Work function and surface energy of selected films with (11-20) faces

The work function and surface energy of 14 films with (11-20) faces were determined by PBE calculations in VASP 6.6.1 and are presented below.

| crystal | crystal structure | film | work function (eV) | surface energy (J/m²) |
|---|---|---|---|---|
| LiHfGa(11-20) | P-6m2 | 11.0 Å | 3.9 | 1.4 |
| VWN2(11-20) | P-6m2 | 8.5 Å | 4.5 | 2.5 |
| TaW2N3(11-20) | P-6m2 | 5.8 Å | 4.5 | 1.9 |
| WMoN2(11-20) | P3m1 | 7.4 Å | 4.2 | 1.2 |
| NbAl(11-20) | WC type | 5.9 Å | 3.9 | 1.8 |
| MnNiGe(11-20) | P6_3/mmc | 6.1 Å | 4.7 | 1.4 |
| Ni(11-20) | hcp | 3.7 Å | 4.4 | 2.2 |
| PdPt(11-20) | R-3m | 8.4 Å | 5.1 | 1.8 |
| SiC(11-20) | R-3m | 6.2 Å | 5.0 | 2.4 |
| HgSnPN(11-20) | P3m1 | 5.9 Å | 4.9 | 0.5 |
| Ti2GaAs3(11-20) | P-6m2 | 7.2 Å | 4.8 | 0.7 |
| MgZrN2(11-20) | R-3m | 4.8 Å | 3.5 | 2.7 |
| MoP(11-20) | WC type | 14.6 Å | 4.6 | 2.4 |
| VB2(11-20) | P6/mmm | 6.0 Å | 5.3 | 3.2 |

No consistent trend connects the surface energy with the work function in the present data.